Here we look at 9 crystals of four elements. Their shear modulus, maximum zone-centre phonon frequency without LO shift, minimum optical phonon frequency and mean nearest-neighbour distance were calculated with MACE-MPA-0, using MACE, and are collected in the table.

| crystal | shear modulus (GPa) | max. phonon at Γ, no LO shift (cm⁻¹) | min. optical phonon at Γ (cm⁻¹) | mean nearest-neighbour distance (Å) |
|---|---|---|---|---|
| ScZn4AlO7 (P6_3/mmc) | 56 | 600.8 | 26.15 | 1.9786 |
| GaIn2Sb2As (P3m1) | 21 | 200.0 | 37.61 | 2.6960 |
| Al3Ga2SbAs4 (R3m) | 31 | 331.9 | 38.15 | 2.4915 |
| Ba2SnPbO6 (C2/m) | 45 | 637.7 | 41.86 | 2.2365 |
| NiCuAg4Sn2 (Pm) | 22 | 166.9 | 53.16 | 2.8057 |
| Ti5AlRuC3 (R3m) | 86 | 659.0 | 63.61 | 2.2376 |
| NbW2CN2 (Pm) | 64 | 616.4 | 69.03 | 2.0564 |
| MnFe4Pd2Pt (Pmmm) | 69 | 228.6 | 91.94 | 2.6633 |
| MnFeNiPt (P4/mmm) | 90 | 258.6 | 103.09 | 2.5720 |

In this set, no crystal has a mean nearest-neighbour distance above that of NiCuAg4Sn2 (2.8057 Å), and none has one below that of ScZn4AlO7 (1.9786 Å). Crystals with a higher maximum zone-centre phonon frequency without LO shift mostly have a smaller mean nearest-neighbour distance. Not every pair follows this. Although Ti5AlRuC3 has a higher maximum zone-centre phonon frequency without LO shift than ScZn4AlO7 (659.0 cm⁻¹ against 600.8 cm⁻¹), its mean nearest-neighbour distance is larger (2.2376 Å against 1.9786 Å).